This entry collects 14 crystals of space group R3m. For each one, the Young's modulus, elastic constant C13 and transverse speed of sound were calculated with PET-OMat-S, and the runs were done in UPET 0.3.1.

| crystal | Young's modulus (GPa) | C13 (GPa) | transverse speed of sound (km/s) |
|---|---|---|---|
| ZnHg3Se3S | 45 | 28.2 | 1.55 |
| Mg2AsI | 21 | 6.3 | 1.58 |
| MgTe | 29 | 21.5 | 1.73 |
| BaHfPCl | 50 | 28.1 | 1.76 |
| In5Sb3As2 | 48 | 21.5 | 1.86 |
| CoCuAg2 | 98 | 74.3 | 1.95 |
| MgZnTeSe | 48 | 23.3 | 2.06 |
| GdYPt2Sb2 | 121 | 65.3 | 2.16 |
| NaSbSeS | 53 | 23.0 | 2.22 |
| Al2B3Sb5 | 92 | 43.2 | 2.68 |
| Ge3C | 118 | 53.2 | 2.92 |
| TaVWC2 | 352 | 192.3 | 3.30 |
| AlGa3InP5 | 109 | 35.7 | 3.37 |
| Al2Ga2InP5 | 109 | 36.8 | 3.53 |

The highest Young's modulus in the table belongs to TaVWC2, at 352 GPa. At the other end, Mg2AsI has the lowest Young's modulus, at 21 GPa. There is a general tendency for a higher elastic constant C13 to go with a higher Young's modulus. Do not expect it to hold for every pair.

The trend does not hold for ZnHg3Se3S compared with NaSbSeS. Although ZnHg3Se3S has the higher elastic constant C13, 28.2 GPa against 23.0 GPa, its Young's modulus of 45 GPa is lower than the 53 GPa of NaSbSeS. Among these crystals, 3 contain magnesium. Their mean Young's modulus is 33 GPa, while the rest have a mean Young's modulus of 109 GPa.